Calculated values for crystals of space group Cmmm, band gap, maximum zone-centre phonon frequency without LO shift, minimum optical phonon frequency and volume per atom

This memo covers 9 crystals of space group Cmmm. Their band gap, maximum zone-centre phonon frequency without LO shift, minimum optical phonon frequency and volume per atom come from PBE+D3(BJ) calculations run in VASP and are given in the table that follows.

| crystal | band gap (eV) | max. phonon at Γ, no LO shift (cm⁻¹) | min. optical phonon at Γ (cm⁻¹) | volume per atom (Å³) |
|---|---|---|---|---|
| SiCO4 | 2.006 | 989 | −696.6 | 7.7 |
| GeSnO4 | 0.734 | 777 | 108.7 | 11.0 |
| TaPF8 | 2.487 | 667 | −240.9 | 15.6 |
| AlCuF4 | 0.586 | 634 | −28.1 | 12.1 |
| HfI2F2 | 1.422 | 426 | 37.6 | 30.9 |
| TiBr2F2 | 0.541 | 420 | 47.1 | 24.5 |
| LiAlBr4 | 2.395 | 356 | −56.3 | 24.5 |
| LiGaBr4 | 1.117 | 338 | −63.0 | 25.1 |
| AlCuBr4 | 0.461 | 331 | −50.1 | 24.5 |

Sorting by volume per atom and by maximum zone-centre phonon frequency without LO shift gives broadly opposite orders, since crystals with a larger volume per atom tend to have a lower maximum zone-centre phonon frequency without LO shift. A counterexample: HfI2F2 (volume per atom 30.9 Å³, maximum zone-centre phonon frequency without LO shift 426 cm⁻¹) and AlCuBr4 (volume per atom 24.5 Å³, maximum zone-centre phonon frequency without LO shift 331 cm⁻¹). The volume per atom of HfI2F2 is larger, yet its maximum zone-centre phonon frequency without LO shift is higher. The volume per atom spans a range from 7.7 Å³ for SiCO4 up to 30.9 Å³ for HfI2F2. The mean volume per atom is 24.6 Å³ among the 4 crystals that contain bromine and 15.5 Å³ among those that do not.

Expect band gaps from PBE+D3(BJ) to be smaller than measured values in most cases. Negative entries in the frequency table are the usual shorthand for imaginary phonon frequencies. Any structure that shows one is not stable in this form.